Formation energy, longitudinal speed of sound, Poisson's ratio and transverse speed of sound of crystals that contain vanadium: calculated values

The following table presents the formation energy, longitudinal speed of sound, Poisson's ratio and transverse speed of sound of 13 crystals that contain vanadium, as calculated with PET-OMat-S using UPET.

```json
[
  {"crystal": "VAu7 (Fm-3m)", "formation energy (eV/atom)": 0.056, "longitudinal speed of sound (km/s)": 3.03, "Poisson's ratio": 0.4406, "transverse speed of sound (km/s)": 0.99},
  {"crystal": "VFeBi (half-Heusler)", "formation energy (eV/atom)": 0.236, "longitudinal speed of sound (km/s)": 4.22, "Poisson's ratio": 0.4165, "transverse speed of sound (km/s)": 1.60},
  {"crystal": "HfVGa4 (Pmmm)", "formation energy (eV/atom)": -0.133, "longitudinal speed of sound (km/s)": 4.38, "Poisson's ratio": 0.2977, "transverse speed of sound (km/s)": 2.35},
  {"crystal": "VRu (CsCl type)", "formation energy (eV/atom)": -0.219, "longitudinal speed of sound (km/s)": 5.85, "Poisson's ratio": 0.3626, "transverse speed of sound (km/s)": 2.72},
  {"crystal": "V2Ni5Pd5 (Pmmm)", "formation energy (eV/atom)": -0.153, "longitudinal speed of sound (km/s)": 5.41, "Poisson's ratio": 0.3067, "transverse speed of sound (km/s)": 2.86},
  {"crystal": "VCo2 (Immm)", "formation energy (eV/atom)": -0.070, "longitudinal speed of sound (km/s)": 5.86, "Poisson's ratio": 0.3417, "transverse speed of sound (km/s)": 2.88},
  {"crystal": "V3In2N (P4_132)", "formation energy (eV/atom)": -0.128, "longitudinal speed of sound (km/s)": 5.60, "Poisson's ratio": 0.3146, "transverse speed of sound (km/s)": 2.91},
  {"crystal": "VPdSi2 (Pmc2_1)", "formation energy (eV/atom)": -0.388, "longitudinal speed of sound (km/s)": 6.16, "Poisson's ratio": 0.3141, "transverse speed of sound (km/s)": 3.20},
  {"crystal": "Hf2VN3 (I4/mmm)", "formation energy (eV/atom)": -1.551, "longitudinal speed of sound (km/s)": 6.08, "Poisson's ratio": 0.2758, "transverse speed of sound (km/s)": 3.38},
  {"crystal": "NbVW2Si5 (Cm)", "formation energy (eV/atom)": -0.259, "longitudinal speed of sound (km/s)": 6.33, "Poisson's ratio": 0.2631, "transverse speed of sound (km/s)": 3.59},
  {"crystal": "Hf2TiV2N5 (Immm)", "formation energy (eV/atom)": -1.463, "longitudinal speed of sound (km/s)": 6.71, "Poisson's ratio": 0.2625, "transverse speed of sound (km/s)": 3.81},
  {"crystal": "VWN2 (C2/c)", "formation energy (eV/atom)": -0.705, "longitudinal speed of sound (km/s)": 7.58, "Poisson's ratio": 0.2242, "transverse speed of sound (km/s)": 4.52},
  {"crystal": "NbVN2 (Fdd2)", "formation energy (eV/atom)": -1.129, "longitudinal speed of sound (km/s)": 9.26, "Poisson's ratio": 0.2224, "transverse speed of sound (km/s)": 5.53}
]
```

The table shows a tendency for the formation energy to decrease as the transverse speed of sound increases, such that crystals with a higher transverse speed of sound mostly have a lower formation energy. A counterexample is provided by V3In2N and VRu. With a transverse speed of sound of 2.91 km/s, V3In2N exceeds the 2.72 km/s of VRu in this respect, yet its formation energy is higher: −0.128 eV/atom, as opposed to −0.219 eV/atom for VRu.

Another exception concerns VWN2, whose transverse speed of sound of 4.52 km/s is higher than the 3.38 km/s of Hf2VN3, while its formation energy of −0.705 eV/atom is nonetheless higher than the −1.551 eV/atom of Hf2VN3. Of all the entries, VFeBi shows the highest formation energy (0.236 eV/atom), while Hf2VN3 shows the lowest formation energy (−1.551 eV/atom). The 5 crystals that contain nitrogen have a mean formation energy of −0.995 eV/atom, while the remaining crystals have a mean of −0.116 eV/atom.